**Work function and density of states near the Fermi level of films with (001) faces that contain silicon**

The table gives work function and density of states near the Fermi level for 11 films with (001) faces that contain silicon, calculated with PBEsol in VASP.

```
crystal          crystal structure                     film  work function (eV)  DOS within 0.2 eV of the Fermi level (states/eV per atom)
Ti2MoSi6(001)                 C222                    6.5 Å               3.710                                                        0.9
Ni2RuSi6(001)                 Immm                   17.4 Å               5.082                                                        0.3
TaSiGe(001)                     C2                    6.7 Å               4.315                                                        0.8
WMo2Si2Ge4(001)               C2/m                   12.5 Å               4.518                                                        0.5
Zr2Hf3Si10(001)                  –   9 Å, Zr at the surface               4.315                                                        0.3
HfSi2(001)                    Cmcm                    7.3 Å               4.346                                                        0.4
La3ZrSi4(001)                    –  12 Å, Zr at the surface               3.866                                                        1.0
PtIrSi2(001)                P2_1/m                   12.1 Å               4.712                                                        0.3
ZrSi(001)                     Pnma                   10.6 Å               3.933                                                        0.7
Ta2VSi6(001)                  C222                    6.5 Å               4.126                                                        0.9
Ta2MoSi6(001)                 C222                    6.5 Å               4.104                                                        0.8
```

The work function is largest for Ni2RuSi6(001) and smallest for Ti2MoSi6(001). As a rule, though not in every case, the crystals with a higher density of states near the Fermi level have a smaller work function. An exception is WMo2Si2Ge4(001). Its density of states near the Fermi level, 0.5 states/eV per atom, is higher than that of Zr2Hf3Si10(001), 0.3 states/eV per atom, but its work function, 4.518 eV, is larger than the 4.315 eV of Zr2Hf3Si10(001). Ta2VSi6(001) and ZrSi(001) are also an exception: Ta2VSi6(001) has the higher density of states near the Fermi level (0.9 states/eV per atom against 0.7 states/eV per atom), yet its work function is larger (4.126 eV against 3.933 eV).